Calculated bulk modulus, lattice parameter c, Young's modulus and Debye temperature of crystals of space group I2_12_12_1 that contain phosphorus

This table holds the bulk modulus, lattice parameter c, Young's modulus and Debye temperature of 6 crystals of space group I2_12_12_1 that contain phosphorus. All values were computed in MACE 0.3.16 at the MACE-MPA-0 level.

| crystal | bulk modulus (GPa) | c (Å) | Young's modulus (GPa) | elastic Debye temperature (K) |
|---|---|---|---|---|
| InBAsP | 67.40 | 11.83 | 61 | 267.18 |
| ZnSnAsP | 66.26 | 11.66 | 75 | 277.56 |
| ZnSiSbP | 65.25 | 11.46 | 67 | 281.51 |
| MgGeAsP | 64.06 | 10.84 | 59 | 288.51 |
| AlBSbP | 79.27 | 11.07 | 80 | 337.61 |
| MgSiAsP | 75.88 | 10.46 | 72 | 359.74 |

In most cases a crystal whose Debye temperature is higher than another's has a lattice parameter c that is smaller. AlBSbP and MgGeAsP go the other way. Although the Debye temperature of AlBSbP is higher (337.61 K versus 288.51 K), its lattice parameter c of 11.07 Å is larger than the 10.84 Å found for MgGeAsP.